**Table of band gap, mean nearest-neighbour distance and density for crystals that contain strontium**

The band gap, mean nearest-neighbour distance and density of 11 crystals that contain strontium were calculated with PBEsol+U, using SIESTA, and are given in the table. The mean atomic mass is fixed by the formula and is not a result of the runs.

```
crystal               structure  band gap (eV)  mean nearest-neighbour distance (Å)  density (g/cm³)  mean atomic mass (u)
Ba2SrHf3O9                 Cmmm            3.5                                 2.23             8.15                  69.4
SrHfO3                   I4/mcm            4.0                                 2.17             7.73                  62.8
Sr2ZrHfO6                P4/mcc            3.8                                 2.18             6.59                  54.1
Sr2NiWO6                   I4/m            2.7                                 2.07             6.98                  51.4
Sr2HfTiO6                  I4/m            3.0                                 2.11             6.47                  49.8
Sr4Zr2HfTiO12              P4/m            3.0                                 2.14             5.95                  47.6
SrZrO3                   I4/mcm            3.6                                 2.19             5.47                  45.4
Sr2TiSnO6                  I4/m            2.9                                 2.10             5.73                  43.8
Sr2NiMoO6                  I4/m            1.9                                 2.06             5.83                  42.6
SrTiO3                   I4/mcm            2.3                                 2.10             5.06                  36.7
SrTiO3         cubic perovskite            2.2                                 2.13             5.04                  36.7
```

The band gap of SrHfO3, 4.0 eV, is the largest in the table. That of Sr2NiMoO6, 1.9 eV, is the smallest. A larger mean nearest-neighbour distance generally goes with a larger band gap here, though not in every case. One exception: the mean nearest-neighbour distance of Ba2SrHf3O9 is larger than that of SrHfO3, 2.23 Å against 2.17 Å, yet its band gap, 3.5 eV, is smaller than 4.0 eV. SrTiO3 (cubic perovskite) and Sr2TiSnO6 give another counterexample. The mean nearest-neighbour distance of SrTiO3 (cubic perovskite), 2.13 Å, is larger than the 2.10 Å of Sr2TiSnO6, while the band gap of SrTiO3 (cubic perovskite), 2.2 eV, is smaller than the 2.9 eV of Sr2TiSnO6.